We calculated formation energy, density and volume per atom for 10 crystals of space group Imm2 with PET-MAD-S 1.6 in UPET 0.3.1, and the results are collected in the table below. The mean atomic mass in the table is not a calculated result. It follows directly from the formula.

| crystal | formation energy (eV/atom) | density (g/cm³) | volume per atom (Å³) | mean atomic mass (u) |
|---|---|---|---|---|
| In5AsP4 | -0.37 | 4.9 | 26.2 | 77.29 |
| Al6BAs6P | -0.46 | 3.7 | 21.2 | 46.66 |
| NaInCuS3 | -0.55 | 4.2 | 19.7 | 49.59 |
| Si3Ge3N8 | -0.58 | 5.4 | 9.0 | 29.59 |
| Cd3TeSeS | -0.70 | 5.4 | 29.6 | 95.98 |
| Ga2SeS2 | -0.78 | 4.1 | 22.9 | 56.51 |
| Zr3Sn3N8 | -0.83 | 6.6 | 13.4 | 52.99 |
| Hf2Ta2NbC5 | -0.90 | 12.5 | 11.6 | 87.18 |
| HfNbWN3 | -1.01 | 12.6 | 10.9 | 82.88 |
| Zr3HfNbC3N2 | -1.38 | 8.2 | 12.3 | 60.91 |

The highest formation energy in the table belongs to In5AsP4, at -0.37 eV/atom, and the lowest to Zr3HfNbC3N2, at -1.38 eV/atom. In most cases a higher density goes along with a lower formation energy. The trend breaks for In5AsP4 and Ga2SeS2. With 4.9 g/cm³ against 4.1 g/cm³, the density of In5AsP4 is higher, while its formation energy of -0.37 eV/atom is higher than the -0.78 eV/atom of Ga2SeS2. The 3 crystals that contain hafnium have a mean formation energy of -1.10 eV/atom, against -0.61 eV/atom for the rest.